### Values of distance to the site's neighbours and change in volume per atom for point defects in crystals that contain tantalum

The table lists the distance to the site's neighbours and change in volume per atom of 10 point defects in crystals that contain tantalum, calculated with MACE-MPA-0 in MACE.

\begin{tabular}{lrrrr}
\hline
crystal & crystal structure & defect & mean distance to neighbours (Å) & change in volume (\%) \\
\hline
TaWMo2 & Heusler & Mn-doped, cell of 32 atoms & 2.75 & -0.62 \\
TiTa3C3 & R3m & 16.7\% P & 2.49 & 5.05 \\
TaCo2 & P6\_3/mmc & 4.17\% Fe & 2.39 & 0.11 \\
TaNb3N4 & Fmm2 & 12.5\% B & 2.26 & 1.80 \\
TaWN2 & Pmc2\_1 & 25\% C & 2.21 & 1.60 \\
Ta2V2CrN5 & P3m1 & 6.67\% C & 2.17 & 0.38 \\
TaCrC2 & R-3m & 25\% Mn & 2.09 & 0.73 \\
K2TaNbO6 & Fm-3m & Ti-doped, cell of 40 atoms & 2.02 & -0.52 \\
Ta2O5 & Cmmm & 5\% H & 1.99 & -0.04 \\
KTaO3 & cubic perovskite & 4.17\% N & 1.99 & 0.45 \\
\hline
\end{tabular}

In the table, the largest change in volume per atom belongs to TiTa3C3 with 16.7% P (5.05 %) and the smallest change in volume per atom to Mn-doped TaWMo2 (-0.62 %). Across these crystals, the distance to the site's neighbours gives no clear indication of the change in volume per atom.